Computed band gaps across a set of crystals that contain selenium

Listed here are 12 crystals that contain selenium together with their band gaps, which were obtained from HSE06@PBE calculations in GPAW 26.7.0. Before these calculations, the structures had been relaxed with PBEsol. The mean atomic mass is not a calculated result but follows directly from the chemical formula.

<table>
<tr><th>crystal</th><th>structure</th><th>mean atomic mass (u)</th><th>band gap (eV)</th></tr>
<tr><td>MgPb2TeSe2</td><td>P-3m1</td><td>120.7</td><td>0.8</td></tr>
<tr><td>Ge2PbTe2Se</td><td>P3m1</td><td>114.4</td><td>0.8</td></tr>
<tr><td>MgPbTeSe</td><td>R3m</td><td>109.5</td><td>0.8</td></tr>
<tr><td>Cd6Te4SeS</td><td>Cm</td><td>108.0</td><td>1.3</td></tr>
<tr><td>Li2HfPbSe4</td><td>Pmm2</td><td>89.4</td><td>1.1</td></tr>
<tr><td>Zn2Cd2Se3S</td><td>Fmm2</td><td>78.1</td><td>1.8</td></tr>
<tr><td>ZnBeTeSe</td><td>R3m</td><td>70.2</td><td>2.3</td></tr>
<tr><td>Mg2ZnCdSe4</td><td>C2/m</td><td>67.8</td><td>1.3</td></tr>
<tr><td>AlPSe4</td><td>I-4</td><td>62.3</td><td>2.0</td></tr>
<tr><td>Zn3SeS2</td><td>R3</td><td>56.5</td><td>3.0</td></tr>
<tr><td>K3NaTeSeO6</td><td>P3</td><td>36.9</td><td>5.2</td></tr>
<tr><td>Na4TeSeO6</td><td>P3</td><td>32.9</td><td>4.8</td></tr>
</table>

Crystals with a larger band gap tend to have a lower mean atomic mass. An exception is Zn2Cd2Se3S: its band gap (1.8 eV) is larger than that of Mg2ZnCdSe4 (1.3 eV), yet its mean atomic mass, 78.1 u, is higher than that of Mg2ZnCdSe4 (67.8 u). The 4 crystals that contain lead have a mean band gap of 0.9 eV, compared with 2.7 eV for the rest.